## Table of mean nearest-neighbour distance, elastic constant C11 and entropy at 298 K for crystals that contain antimony

For 11 crystals that contain antimony, the mean nearest-neighbour distance, elastic constant C11 and entropy at 298 K were calculated with r2SCAN in VASP 6.6.1. The results are listed in the table below.

| crystal | mean nearest-neighbour distance (Å) | C11 (GPa) | entropy at 298 K (J/(K·mol of atoms)) |
|---|---|---|---|
| In4SbAs2P (P-42m) | 2.6369 | 78.19 | 38.4 |
| AlIn4Sb5 (I-4m2) | 2.7937 | 83.49 | 42.1 |
| In2SbAs (R3m) | 2.6974 | 85.94 | 41.0 |
| GaSb (wurtzite) | 2.6518 | 101.51 | 37.9 |
| Ga4SbAs2P (P-42m) | 2.4463 | 115.18 | 32.2 |
| Al2SbAs (R3m) | 2.5188 | 118.88 | 29.3 |
| InNiSb (half-Heusler) | 2.6946 | 155.33 | 39.4 |
| B2SbAs (R3m) | 2.1213 | 266.62 | 17.9 |
| IrSbTe (P2_13) | 2.6667 | 280.06 | 34.2 |
| IrSbSe (P2_13) | 2.5820 | 293.79 | 31.8 |
| IrSbS (P2_13) | 2.4847 | 317.25 | 27.9 |

IrSbS has the highest elastic constant C11 in the table (317.25 GPa). The lowest elastic constant C11 is found for In4SbAs2P (78.19 GPa). As a rule, a higher elastic constant C11 goes with a lower entropy at 298 K, though not in every case. Compare IrSbTe (elastic constant C11 280.06 GPa, entropy at 298 K 34.2 J/(K·mol of atoms)) with Al2SbAs (elastic constant C11 118.88 GPa, entropy at 298 K 29.3 J/(K·mol of atoms)). The elastic constant C11 is higher for IrSbTe, but the entropy at 298 K is higher, contrary to the tendency. Another exception is In2SbAs. Its elastic constant C11 of 85.94 GPa is higher than the 78.19 GPa of In4SbAs2P, yet its entropy at 298 K, 41.0 J/(K·mol of atoms), is higher than that of In4SbAs2P (38.4 J/(K·mol of atoms)). The mean elastic constant C11 is 297.03 GPa for the 3 crystals that contain iridium and 125.64 GPa for all others. The members of the series IrSbS 317.25 GPa, IrSbSe 293.79 GPa, IrSbTe 280.06 GPa differ in a single element, taken from successive periods of one group. The elastic constant C11 drops from each member to the next.